# Results for crystals of space group P-4m2: mean nearest-neighbour distance and formation energy

Calculated mean nearest-neighbour distance and formation energy for 17 crystals of space group P-4m2 are tabulated here. Method: PET-OMAD-S, program: UPET. The mean atomic mass is not a calculated result. It follows from the formula.

```
crystal       mean nearest-neighbour distance (Å)  formation energy (eV/atom)  mean atomic mass (u)
B2PN                                       1.7306                       -0.38                    17
GaBP2                                      2.0992                       -0.22                    36
AlGa2AsN4                                  1.9588                       -0.32                    37
InBP2                                      2.1641                        0.03                    47
Al2SbP                                     2.4687                       -0.28                    52
AlIn5N6                                    2.0999                       -0.22                    57
ScInCdC2                                   2.3414                        0.78                    59
In2PN                                      2.2931                        0.03                    69
KBaInP2                                    3.0174                       -0.30                    71
CuAsSe2                                    2.4632                        0.02                    74
Cs2Ge2Br3Cl3                               2.8717                       -1.31                    76
RbBaInP2                                   3.0385                       -0.31                    80
CsBaInP2                                   3.0596                       -0.34                    89
Tl2Ge2Br3Cl3                               2.8194                       -0.81                    90
Ga3InSb4                                   2.6733                       -0.10                   101
TiAl2W5                                    2.5448                       -0.10                   128
GaIn5Bi6                                   3.1200                        0.00                   158
```

As a rule, though not without exceptions, a crystal with a larger mean nearest-neighbour distance also has a higher mean atomic mass. Not every pair follows this. For KBaInP2 the mean nearest-neighbour distance is 3.0174 Å, for TiAl2W5 it is 2.5448 Å, yet the mean atomic mass of KBaInP2, at 71 u, is lower than the 128 u of TiAl2W5. A further exception: Al2SbP has the larger mean nearest-neighbour distance (2.4687 Å against 2.2931 Å), yet its mean atomic mass is lower than that of In2PN (52 u against 69 u). Along KBaInP2 3.0174 Å, RbBaInP2 3.0385 Å, CsBaInP2 3.0596 Å, one element moves down its group and the mean nearest-neighbour distance rises at each step.